# The work function and density of states near the Fermi level of films that contain nickel

The table below lists the work function and density of states near the Fermi level of 11 films that contain nickel, all calculated with PBEsol in CP2K. Before these calculations, all structures were relaxed with r2SCAN.

| crystal | crystal structure | film | work function (eV) | DOS within 0.2 eV of the Fermi level (states/eV per atom) |
|---|---|---|---|---|
| La2InNi2(100) | P4/mbm | 7.5 Å | 2.6 | 0.73 |
| Ni2BiAs(11-20) | P-6m2 | 3.8 Å | 4.1 | 0.59 |
| Ti2CoNi2Si4(11-20) | P3m1 | 5.8 Å | 4.3 | 0.63 |
| MgGaNi2(110) | Heusler | 6.2 Å | 4.5 | 0.58 |
| GaNiPdAs(100) | Pmn2_1 | 5.2 Å | 4.5 | 0.60 |
| NiRu(11-20) | R-3m | 5.2 Å | 4.7 | 2.06 |
| Al3NiCuPt(110) | P4mm | 8.4 Å | 4.8 | 0.34 |
| NiPdSi2(010) | Pmmn | 8.2 Å | 4.9 | 0.32 |
| NiAs(10-10) | NiAs type | 15.6 Å | 4.9 | 0.58 |
| NiIrSi4(11-20) | R-3m | 5.9 Å | 5.0 | 0.48 |
| CoNiSi3Ge(11-20) | R3m | 7.6 Å | 5.0 | 0.46 |

- In most cases, a crystal with a larger work function has a lower density of states near the Fermi level.
- Compared with Ni2BiAs(11-20), NiRu(11-20) has the larger work function (4.7 eV against 4.1 eV). Even so, its density of states near the Fermi level is higher: 2.06 states/eV per atom against 0.59 states/eV per atom.
- At one end of the range lies NiRu(11-20), with a density of states near the Fermi level of 2.06 states/eV per atom. At the other lies NiPdSi2(010), with 0.32 states/eV per atom.